This table holds minimum direct gap and effective hole mass of 9 crystals of four elements. Each value is an HSE06 result from VASP. The crystal structures were relaxed beforehand with r2SCAN.

| crystal | structure | minimum direct gap (eV) | hole mass (mₑ) |
|---|---|---|---|
| Ga4BSb2As3 | R3m | 0.42 | 0.2 |
| Ga4SbAs2P | P-42m | 0.92 | 0.1 |
| Al6SbAs3P2 | P3m1 | 1.19 | 0.3 |
| Al4SbAs2P | P-42m | 1.24 | 0.3 |
| CuSiAsS | R3m | 1.31 | 0.4 |
| Hf2AlPt2Sb | I-42d | 1.36 | 0.5 |
| LaZnPO | R-3m | 1.99 | 0.4 |
| LaCdPO | R-3m | 2.22 | 0.4 |
| BaHfAs2O8 | P-3m1 | 5.88 | 1.9 |

- 1.9 mₑ for BaHfAs2O8 is the largest effective hole mass listed. The smallest is 0.1 mₑ, for Ga4SbAs2P.
- As a rule, where the minimum direct gap is larger, the effective hole mass is larger too.
- The tendency does not always hold. For LaCdPO, the minimum direct gap is larger than for Hf2AlPt2Sb (2.22 eV against 1.36 eV), and still its effective hole mass is smaller (0.4 mₑ against 0.5 mₑ).
- Mean effective hole mass: 0.9 mₑ for the 3 crystals that contain oxygen, 0.3 mₑ for the others.

Such calculations leave open whether all of these crystals can be made. Some of them exist only on paper.